### Calculated values of band gaps for crystals of space group P-3m1

The table lists the band gaps of 7 crystals of space group P-3m1, which we calculate with PBEsol+D3 in GPAW. We relax the crystal structures with r2SCAN before these calculations. We take the mean atomic mass from the formula, not from the calculations.

```
crystal   mean atomic mass (u)  band gap (eV)
Mg2ZnO3                   27.0            3.1
Al2GaN3                   27.6            2.9
MgAl2C2                   20.5            1.7
BaCd2P2                   84.8            0.6
BaCd2Sb2                 121.1            0.0
ZnCu2O3                   40.1            0.0
Al3Cu2                    41.6            0.0
```

In most cases, a higher mean atomic mass goes with a smaller band gap. BaCd2P2 and ZnCu2O3 go against this tendency: BaCd2P2 has the higher mean atomic mass (84.8 u against 40.1 u), yet its band gap is larger, 0.6 eV against 0.0 eV. With PBEsol+D3, calculated band gaps tend to fall below measured values.